The minimum direct gap and mean nearest-neighbour distance of selected crystals that contain hydrogen, as calculated

What follows is a table of minimum direct gap and mean nearest-neighbour distance for 7 crystals that contain hydrogen, computed with SIESTA 5.4.2 at the vdW-DF-cx level. The mean atomic mass listed here follows from the formula and is therefore independent of the calculations.

<table>
<tr><th>crystal</th><th>structure</th><th>mean atomic mass (u)</th><th>minimum direct gap (eV)</th><th>mean nearest-neighbour distance (Å)</th></tr>
<tr><td>H4NF</td><td>P6_3mc</td><td>6.2</td><td>6.7</td><td>1.162</td></tr>
<tr><td>RbCdHCO3</td><td>P-6m2</td><td>37.0</td><td>1.1</td><td>1.707</td></tr>
<tr><td>ScInH2F2</td><td>R3m</td><td>33.3</td><td>1.5</td><td>2.037</td></tr>
<tr><td>In2H2C</td><td>I-4m2</td><td>48.7</td><td>1.1</td><td>2.051</td></tr>
<tr><td>Lu2H2C</td><td>I-4m2</td><td>72.8</td><td>1.4</td><td>2.118</td></tr>
<tr><td>BaLiH3</td><td>cubic perovskite</td><td>29.5</td><td>2.6</td><td>2.159</td></tr>
<tr><td>Y2H2C</td><td>I-4m2</td><td>38.4</td><td>1.3</td><td>2.201</td></tr>
</table>

As a rule, though not without exceptions, the crystals whose minimum direct gap is larger are those whose mean atomic mass is lower. One departure from this trend is Lu2H2C: its minimum direct gap of 1.4 eV is larger than that of RbCdHCO3 (1.1 eV), yet its mean atomic mass, 72.8 u, is higher than the 37.0 u of RbCdHCO3. The 4 crystals that contain carbon have a mean minimum direct gap of 1.2 eV, compared with 3.6 eV for the rest.